We calculate the substitution energy, change in volume per atom, gap between filled and empty levels and distance to the site's neighbours of 10 point defects in crystals that contain lithium with r2SCAN in VASP and collect the values in the table below.

| crystal | crystal structure | defect | substitution energy (eV) | change in volume (%) | gap between filled and empty levels (eV) | mean distance to neighbours (Å) |
|---|---|---|---|---|---|---|
| LiPF6 | R-3 | Nb-doped, cell of 32 atoms | -3.297 | 7.432 | 5.464 | 1.90 |
| LiGaTe2 | I-42d | Al-doped, cell of 40 atoms | -0.439 | 0.018 | 2.062 | 2.63 |
| LiC | Immm | B-doped, cell of 32 atoms | 2.603 | 1.212 | 1.546 | 1.36 |
| LiZrAlPd | F-43m | Hf-doped, cell of 32 atoms | 0.134 | -0.325 | 0.947 | 2.73 |
| Li2Mg2BiAs | P-4m2 | Cd-doped, cell of 24 atoms | 0.766 | 0.579 | 0.866 | 3.06 |
| Li2Cu2TeSe | P4mm | Br-doped, cell of 24 atoms | 0.361 | -0.073 | 0.000 | 2.90 |
| Li2TaNbO6 | R3 | Zn-doped, cell of 40 atoms | 3.162 | 1.030 | 0.000 | 2.15 |
| Li3BN2 | P4_2/mnm | Zn-doped, cell of 24 atoms | 5.431 | 7.383 | 0.000 | 1.75 |
| CaLiP | P-62m | Mg-doped, cell of 27 atoms | 1.595 | 0.521 | 0.000 | 3.02 |
| LiInO2 | I4_1/amd | Zn-doped, cell of 32 atoms | 2.860 | 1.631 | 0.000 | 2.14 |

The table shows a tendency for the substitution energy to decrease as the gap between filled and empty levels increases. Compare B-doped LiC with Br-doped Li2Cu2TeSe: B-doped LiC has the larger gap between filled and empty levels (1.546 eV versus 0.000 eV) but the higher substitution energy (2.603 eV versus 0.361 eV). The defect energies are for neutral defects, with atoms exchanged with the pure elements.